Calculated with WC in FLEUR MaX-R8.1, the density of states near the Fermi level and maximum atomic spin moment of 6 films that contain phosphorus are summarized in the following table. Each structure had been relaxed with PBEsol before the present calculations.

| crystal | crystal structure | film | DOS within 0.2 eV of the Fermi level (states/eV per atom) | max. spin moment of an atom (μB) |
|---|---|---|---|---|
| V3P2Se(10-10) | – | 8 Å, Se at the surface | 1.0 | 0.00 |
| V3P2S(10-10) | – | 8 Å, S at the surface | 1.0 | 0.28 |
| V3AsP2(10-10) | – | 8 Å, As at the surface | 0.9 | 0.43 |
| GdZr2P3(001) | – | 8 Å, Zr at the surface | 0.4 | 6.93 |
| GdP(001) | rock salt | 14.1 Å | 0.1 | 6.97 |
| GdY2P3(001) | – | 8 Å, Y at the surface | 0.1 | 6.95 |

Crystals with a larger maximum atomic spin moment tend to have a lower density of states near the Fermi level.